Computed band gaps of crystals of space group R3m

For 9 crystals of space group R3m we calculated the band gaps with WC in GPAW 26.7.0, and the table collects the results. The crystal structures were relaxed beforehand with PBEsol, and these calculations start from those structures. The mean atomic mass is not a calculated result. It follows directly from the formula.

| crystal | band gap (eV) | mean atomic mass (u) |
|---|---|---|
| NaSbTeSe | 0.81 | 87.8 |
| NaPTeSe | 0.66 | 65.1 |
| HgPbAsBr | 1.01 | 140.7 |
| NaAsTeSe | 0.85 | 76.1 |
| VMoC | 0.00 | 53.0 |
| CaHfO2F2 | 4.56 | 48.1 |
| NaBiTeSe | 1.14 | 109.6 |
| Y3AsSe3 | 0.00 | 82.7 |
| ZnSiBiAs | 0.00 | 94.3 |

Knowing the mean atomic mass of a crystal here doesn't let you guess its band gap. There is no clear pattern between them.

One thing to remember about WC is that its band gaps are usually smaller than measured ones.